### Formation energies of crystals of space group I-42d

This table lists the formation energies of 16 crystals of space group I-42d, which I calculated with PET-OMAD-S in UPET 0.3.1. The mean atomic mass is not a result of the calculations. It follows directly from each formula.

```
crystal  mean atomic mass (u)  formation energy (eV/atom)
Hg2TeSe                   152                       -0.16
ZnCdTe2                   108                       -0.39
ZnBi2S4                    87                       -0.45
GePbP2                     85                        0.12
LiGaTe2                    83                       -0.58
SiPbP2                     74                       -0.01
CuAsSe2                    74                        0.02
SiGe2Sn                    73                        0.04
RbInS2                     66                       -0.92
GeSnP2                     63                        0.13
MgGeAs2                    62                       -0.23
Zn2SeS                     60                       -0.75
KInS2                      55                       -0.93
ZnSiP2                     39                       -0.32
CuSiP2                     38                       -0.15
MgSiP2                     29                       -0.41
```

Of all the crystals here, GeSnP2 has the highest formation energy (0.13 eV/atom) and KInS2 the lowest formation energy (-0.93 eV/atom). Across this table, the mean atomic mass shows no clear dependence on the formation energy. The 4 crystals that contain sulfur have a mean formation energy of -0.76 eV/atom, the others one of -0.16 eV/atom.